# Calculated degree of spin polarisation near the Fermi level, density and maximum atomic spin moment for crystals of space group I4/m

We ran PBE calculations in Quantum ESPRESSO for 11 crystals of space group I4/m. The table shows the resulting degree of spin polarisation near the Fermi level, density and maximum atomic spin moment. Note on the mass column: these values come from the formulas, not from the calculations.

| crystal | degree of spin polarisation (%) | density (g/cm³) | mean atomic mass (u) | max. spin moment of an atom (μB) |
|---|---|---|---|---|
| CoRePb2O6 | 58 | 9.79 | 75.6 | 2.4 |
| Ca2NbRuO6 | 93 | 5.07 | 37.0 | 0.6 |
| Sr2TiRuO6 | 88 | 5.71 | 42.0 | 1.1 |
| VAu4 | 67 | 16.23 | 167.8 | 1.9 |
| Sr2NbRuO6 | 88 | 6.03 | 46.5 | 0.6 |
| NbRuPb2O6 | 87 | 8.97 | 70.4 | 0.6 |
| Sr2RuSnO6 | 100 | 6.19 | 49.1 | 1.1 |
| Sr2HfRuO6 | 99 | 6.96 | 55.1 | 1.1 |
| MnAu4 | 9 | 16.20 | 168.6 | 4.1 |
| Sr2ZrRuO6 | 99 | 5.81 | 46.4 | 1.1 |
| Ca2VSbO6 | 100 | 4.80 | 34.9 | 1.4 |

In this table, density and mean atomic mass tend to rise together. VAu4 breaks the pattern when set beside MnAu4. Its density is higher (16.23 g/cm³ against 16.20 g/cm³). Its mean atomic mass, however, is lower (167.8 u against 168.6 u). Along Sr2TiRuO6 5.71 g/cm³, Sr2ZrRuO6 5.81 g/cm³, Sr2HfRuO6 6.96 g/cm³, every step down the group gives a higher value of density. Among the entries, 7 contain ruthenium. Their density averages 6.39 g/cm³, while the other crystals average 11.75 g/cm³.